Volume per atom, Poisson's ratio and elastic constant C12 of crystals of three elements

Listed below are 12 crystals of three elements with their volume per atom, Poisson's ratio and elastic constant C12, as computed with PET-OMat-S in UPET.

| crystal | structure | volume per atom (Å³) | Poisson's ratio | C12 (GPa) |
|---|---|---|---|---|
| Co2Pd5Pt | P4/mmm | 14.4 | 0.31 | 128.9 |
| Ti3Mo2N5 | R-3m | 9.8 | 0.33 | 193.9 |
| HfTaSi2 | R-3m | 18.0 | 0.36 | 93.2 |
| Sc5Ga2N7 | R-3m | 11.0 | 0.23 | 113.6 |
| Rb3Ag3As2 | R-3m | 31.8 | 0.34 | 8.7 |
| MnZnS2 | P-3m1 | 17.2 | 0.41 | 65.5 |
| TaVIr2 | P4/mmm | 15.0 | 0.30 | 139.9 |
| TaVC2 | P4/mmm | 10.3 | 0.24 | 208.9 |
| TaGe2B | P3m1 | 17.4 | 0.33 | 97.2 |
| NbSi4C5 | R3m | 11.3 | 0.29 | 103.0 |
| MnFe2Pt | P-6m2 | 12.7 | 0.38 | 298.3 |
| GaAlP2 | R3m | 20.9 | 0.24 | 46.5 |

The largest and smallest values of the volume per atom are those of Rb3Ag3As2 (31.8 Å³) and Ti3Mo2N5 (9.8 Å³). In general, the volume per atom is smaller where the elastic constant C12 is higher. Contrary to this tendency, the volume per atom of TaVIr2 (15.0 Å³) is larger than that of NbSi4C5 (11.3 Å³), even though the elastic constant C12 of TaVIr2 (139.9 GPa) is higher than that of NbSi4C5 (103.0 GPa).